**Computed minimum direct gaps of crystals of space group I4/mmm**

For 8 crystals of space group I4/mmm, we calculated minimum direct gaps with G0W0@PBEsol as implemented in VASP, and the results are collected below. For the structures, we relied on a prior relaxation with PBEsol. Unlike the other columns, the mean atomic mass needs no calculation, since the formula fixes it.

| crystal | mean atomic mass (u) | minimum direct gap (eV) |
|---|---|---|
| BaO2 | 56 | 4.0 |
| Li2CN2 | 11 | 5.9 |
| HfSn2O6 | 57 | 2.1 |
| K2MgH4 | 15 | 6.1 |
| Mg2ZnO3 | 27 | 5.3 |
| Zr2HfO6 | 51 | 5.3 |
| Ca2ZnAs2 | 59 | 1.6 |
| K2CdH4 | 28 | 4.1 |

- As a rule, crystals with a higher mean atomic mass here have a smaller minimum direct gap, though not every pair follows it.
- The tendency does not hold for K2MgH4 compared with Li2CN2. Although the mean atomic mass of K2MgH4 is higher, at 15 u against 11 u, its minimum direct gap of 6.1 eV is larger than the 5.9 eV of Li2CN2.
- With mean atomic masses of 56 u and 57 u, BaO2 and HfSn2O6 are almost alike in this respect, yet their minimum direct gaps differ clearly (4.0 eV and 2.1 eV).
- The largest minimum direct gap in the table belongs to K2MgH4 (6.1 eV), the smallest to Ca2ZnAs2 (1.6 eV).